Comparing Debye temperature, volume per atom and shear modulus across crystals of space group Imma

The table below lists the Debye temperature, volume per atom and shear modulus of 14 crystals of space group Imma, and every value in it was calculated with PET-OMat-S in UPET.

```
crystal,elastic Debye temperature (K),volume per atom (Å³),shear modulus (GPa)
KPbBi,84.7,37.0,4.8
PtSnSe4,212.0,26.5,24.2
CaAlIn,291.7,24.5,27.1
NbCrMo,321.5,15.7,48.6
ZrFePd,322.3,16.3,51.6
HfCoNi,344.4,13.6,73.4
TaCoCu,356.2,13.2,81.3
Co2PtO4,360.0,11.5,45.9
ScFeRh,368.2,15.5,55.7
MgMnPtO4,375.3,12.0,44.0
ZrVZn,375.9,16.9,57.4
NbCoCu,410.1,13.3,76.8
VRu,458.4,13.6,100.3
Hf2SiN4,466.2,11.7,90.3
```

In most cases, the crystal with the higher Debye temperature of a pair is also the one whose volume per atom is smaller, so one property tends to fall as the other rises. We should not expect the rule to hold for every pair. For VRu and Co2PtO4, the Debye temperature values are 458.4 K and 360.0 K, so VRu has the higher one, but the volume per atom values are 13.6 Å³ and 11.5 Å³, and the volume per atom of VRu is larger.